Calculated volume per atom and density of states near the Fermi level of crystals that contain copper

Calculations with PBEsol in VASP 6.6.1 were made for 12 crystals that contain copper, and the volume per atom and density of states near the Fermi level obtained from them are listed below. Unlike the other columns, the mean atomic mass was not calculated but taken from the chemical formula.

```
crystal            volume per atom (Å³)  DOS within 0.2 eV of the Fermi level (states/eV per atom)  mean atomic mass (u)
NiCu (CsCl type)                   10.8                                                        1.7                 61.12
KCuWCl6 (F-43m)                    23.5                                                        0.7                 55.46
MgCdCu2O4 (Pm)                     12.4                                                        0.7                 40.98
K4CuP2 (R-3m)                      32.4                                                        0.6                 40.27
MgCd2CuO4 (R3m)                    13.7                                                        0.4                 47.08
Al2CuAg (P-3m1)                    16.6                                                        0.4                 56.34
Cu2PdSn (P2_1/m)                   14.5                                                        0.4                 88.06
Al5Ni3CuIr (P4mm)                  12.3                                                        0.3                 56.68
AlCu6Ge (Pmm2)                     12.1                                                        0.3                 60.11
Cu3Ag3Sn2 (R3m)                    16.3                                                        0.2                 93.96
InCuSe2 (R3m)                      24.0                                                        0.1                 84.08
MgCu2S2 (I4/mmm)                   15.2                                                        0.0                 43.10
```

The values of the volume per atom were scattered without a clear pattern when set against the density of states near the Fermi level. The volume per atom ranged from 10.8 Å³ for NiCu to 32.4 Å³ for K4CuP2.